Calculated Fermi velocity and formation energy for crystals of space group R-3m

For 8 crystals of space group R-3m I calculated the Fermi velocity and formation energy with PBE+D3(BJ), using GPAW 26.7.0. The results are in the table. The mean atomic mass was not a result of the calculations but followed from the formula.

| crystal | mean Fermi velocity (×10⁵ m/s) | mean atomic mass (u) | formation energy (eV/atom) |
|---|---|---|---|
| Zn2N | 6.926 | 48 | 0.364 |
| NiTe | 5.254 | 93 | -0.199 |
| TaTe2 | 5.058 | 145 | -0.320 |
| CuCl2 | 1.447 | 45 | -0.513 |
| Sr2N | 4.423 | 63 | -0.602 |
| NbSe2 | 4.762 | 84 | -0.826 |
| HfCl | 2.564 | 107 | -1.367 |
| ZrCl | 2.066 | 63 | -1.406 |

The Fermi velocity ranged from 1.447 ×10⁵ m/s for CuCl2 up to 6.926 ×10⁵ m/s for Zn2N. There was a general tendency for a higher formation energy to go with a higher Fermi velocity. One exception was CuCl2: its formation energy was higher than that of NbSe2 (-0.513 eV/atom against -0.826 eV/atom), yet its Fermi velocity was lower (1.447 ×10⁵ m/s against 4.762 ×10⁵ m/s). Taking only the 3 crystals that contain chlorine, I got a mean Fermi velocity of 2.026 ×10⁵ m/s. The others gave a mean of 5.285 ×10⁵ m/s.